### Crystals of space group R-3m: bulk modulus and mean nearest-neighbour distance

This page lists the bulk modulus and mean nearest-neighbour distance of 6 crystals of space group R-3m. I calculated all values with HSE06 in VASP 6.6.1.

```
crystal     bulk modulus (GPa)  mean nearest-neighbour distance (Å)
ScInS2                    52.2                               2.7371
ScCuSe2                   55.2                               2.3760
ScCuS2                    68.2                               2.2530
CuScO2                   146.3                               1.9083
Mg2AlGa3O8               191.3                               1.9483
Mg2Al3GaO8               199.3                               1.9272
```

Mean nearest-neighbour distance ranges from 1.9083 Å for CuScO2 up to 2.7371 Å for ScInS2. As a rule, the larger the mean nearest-neighbour distance, the lower the bulk modulus, although the trend is not strict. Mg2AlGa3O8 does not fit the trend. Compared with CuScO2, its mean nearest-neighbour distance is larger (1.9483 Å against 1.9083 Å), while its bulk modulus is higher (191.3 GPa against 146.3 GPa).